The table below lists maximum gap near the Fermi level and maximum atomic spin moment for 12 point defects in crystals that contain nitrogen, calculated with PBE in CP2K 2026.2. These calculations start from structures relaxed earlier with PBEsol.

```
crystal	crystal structure	defect	max. gap near the Fermi level (eV)	max. spin moment of an atom (μB)
AlN	wurtzite	Cd-doped, cell of 36 atoms	3.6	0.19
Si3N4	I-43d	16.7% In	3.1	0.19
BN	Cmc2_1	Si-doped, +1.6% biaxial strain in the (11-20) plane, cell of 32 atoms	2.9	0.35
YIn2N3	P-3m1	Y vacancy, cell of 23 atoms	0.5	0.38
ScAl2GaN4	P3m1	Zn-doped, cell of 32 atoms	2.7	0.40
MgGeN2	R-3m	far pair of C dopants, cell of 28 atoms	1.9	0.41
Y2ScAlN4	P-42m	Sc vacancy, cell of 31 atoms	0.9	0.58
ZnCdC4S4N4	I-4	N-on-S antisite, cell of 28 atoms	2.9	0.59
SiGeN2O	P2_1	25% S	1.0	0.60
Si3Ge3N8	C2	C-doped, cell of 28 atoms	1.4	0.72
Ge3N4	P6_3/m	6.25% C	0.9	0.84
Ca6MnN5	P6_3/mcm	Ca interstitial, cell of 25 atoms	0.5	2.17
```

With maximum atomic spin moments of 0.59 μB and 0.60 μB, the N-on-S antisite in ZnCdC4S4N4 and SiGeN2O with 25% S are close in maximum atomic spin moment, yet the maximum gap near the Fermi level is 2.9 eV for the N-on-S antisite in ZnCdC4S4N4 and 1.0 eV for SiGeN2O with 25% S. On the whole, the maximum gap near the Fermi level falls as the maximum atomic spin moment rises: where the maximum atomic spin moment is larger, the maximum gap near the Fermi level is mostly smaller. The tendency does not hold for C-doped Si3Ge3N8 and the Y vacancy in YIn2N3. Although C-doped Si3Ge3N8 has the larger maximum atomic spin moment, 0.72 μB compared with 0.38 μB, its maximum gap near the Fermi level of 1.4 eV is larger than the 0.5 eV of the Y vacancy in YIn2N3.